**Summary of computed density of states near the Fermi level and Fermi velocity for crystals of the CsCl type**

Calculations with PBE+SOC, carried out in Elk, gave the density of states near the Fermi level and Fermi velocity of 8 crystals of the CsCl type shown in the table. Before the properties were calculated, each structure had been relaxed at the PBE level. The mean atomic mass column was determined from the composition alone and did not depend on the calculations.

| crystal | DOS within 0.2 eV of the Fermi level (states/eV per atom) | mean Fermi velocity (×10⁵ m/s) | mean atomic mass (u) |
|---|---|---|---|
| NiSi | 0.33 | 6.699 | 43.4 |
| GaNi | 0.46 | 6.995 | 64.2 |
| TiNb | 2.04 | 3.716 | 70.4 |
| TiPd | 1.59 | 3.467 | 77.1 |
| LiHg | 0.31 | 11.214 | 103.8 |
| FePt | 1.39 | 2.583 | 125.5 |
| TaNb | 1.53 | 5.080 | 136.9 |
| SrTl | 0.60 | 7.114 | 146.0 |

The highest Fermi velocity in the set belonged to LiHg, at 11.214 ×10⁵ m/s, while FePt had the lowest Fermi velocity, at 2.583 ×10⁵ m/s. When the crystals were compared pairwise, the one with the higher Fermi velocity usually had the lower density of states near the Fermi level. For TiNb and FePt, the relation was reversed: TiNb had the higher Fermi velocity (3.716 ×10⁵ m/s, compared with 2.583 ×10⁵ m/s), yet its density of states near the Fermi level (2.04 states/eV per atom) was higher than that of FePt (1.39 states/eV per atom).